Calculated minimum direct gap and effective electron mass for a set of crystals that contain germanium

This table gives calculated values of the minimum direct gap and effective electron mass for 6 crystals that contain germanium. The calculations used rev-vdW-DF2 and were carried out in VASP. Structural relaxation preceded these calculations and was performed with PBE. The mean atomic mass given in the table is not a result of the calculations. It follows directly from the chemical formula.

```
crystal  structure  mean atomic mass (u)  minimum direct gap (eV)  electron mass (mₑ)
Si5GeN8        I-4                    23                     3.69                 0.7
MgGeO3        C2/c                    29                     2.52                 0.3
K2GeO3        C2/c                    33                     2.50                 0.5
Zr3GeO8       P2/m                    40                     2.25                 0.6
Ge2SnN4        R3m                    46                     0.76                 0.1
Hf5GeN8        I-4                    77                     1.95                 0.7
```

Among the crystals in the table, Si5GeN8 has the largest minimum direct gap, at 3.69 eV, and Ge2SnN4 has the smallest minimum direct gap, at 0.76 eV. A larger minimum direct gap is, for the most part, accompanied by a lower mean atomic mass. A counterexample is provided by Hf5GeN8 and Ge2SnN4. With a minimum direct gap of 1.95 eV, Hf5GeN8 exceeds the 0.76 eV of Ge2SnN4 in this respect, yet its mean atomic mass is higher: 77 u, as opposed to 46 u for Ge2SnN4.